**Sheets that contain bismuth compared by electron affinity and ionisation energy**

Tabulated are calculated electron affinity and ionisation energy (r2SCAN+rVV10, VASP) for 8 sheets that contain bismuth. Geometries come from an earlier relaxation with PBE+D3(BJ).

```
crystal                               form  electron affinity (eV)  ionisation energy (eV)
Bi2Se2S                           3 layers                   5.105                    5.71
Bi2Se3                            2 layers                   5.050                    5.78
Bi2TeSe2                          3 layers                   4.785                    5.67
BiSbTe2Se                         3 layers                   4.511                    4.95
Bi5SbTe8Se                        2 layers                   4.467                    5.08
Bi2Sb2Te5Se                   single layer                   4.367                    5.32
BiSb3Te5Se                    single layer                   4.248                    5.12
MnBi2Te4     parallel, Te over a deeper Te                   3.971                    4.71
```

The electron affinity is largest for Bi2Se2S, at 5.105 eV, and smallest for MnBi2Te4, at 3.971 eV. Crystals with a larger electron affinity mostly have a higher ionisation energy as well. Compared with Bi2Sb2Te5Se, BiSbTe2Se has a larger electron affinity, 4.511 eV against 4.367 eV, but a lower ionisation energy, 4.95 eV against 5.32 eV.